Calculations with LDA in VASP 6.6.1 gave the ionisation energy and band gap for 10 films with (010) faces, which are tabulated below. Structural relaxation had been performed beforehand with PBEsol.

```
crystal          crystal structure    film  ionisation energy (eV)  band gap (eV)
AlGa2In2P5(010)               Imm2   7.9 Å                   5.446            1.0
CsI3(010)                     Pnma  10.2 Å                   5.765            1.8
Cd5Te4Se(010)                  R3m   4.5 Å                   5.609            1.9
HfSiO4(010)                   Cmmm  13.0 Å                   7.544            1.4
AlIn2As3(010)                 Imm2  12.6 Å                   5.162            0.8
Ge2TeS(010)                     Cm   9.9 Å                   4.913            0.5
TiO2(010)                     Pbca   9.2 Å                   8.219            2.5
Al6As5P(010)                    Cm   6.0 Å                   5.619            0.3
HfSnO4(010)                   Cmmm   6.8 Å                   7.878            2.6
Na2SO4(010)                   Fddd  12.2 Å                   6.746            4.3
```

Among these crystals, the ionisation energy was highest for TiO2(010), with 8.219 eV, and lowest for Ge2TeS(010), with 4.913 eV. Across the table, the ionisation energy and the band gap mostly increased together. The tendency did not hold for HfSiO4(010) compared with Cd5Te4Se(010): with a higher ionisation energy (7.544 eV against 5.609 eV), HfSiO4(010) had a smaller band gap, 1.4 eV against 1.9 eV. A further exception was found for TiO2(010) and Na2SO4(010): TiO2(010) had the higher ionisation energy (8.219 eV against 6.746 eV), yet its band gap of 2.5 eV was smaller than the 4.3 eV of Na2SO4(010). The mean ionisation energy was 7.597 eV among the 4 crystals that contain oxygen and 5.419 eV among the others.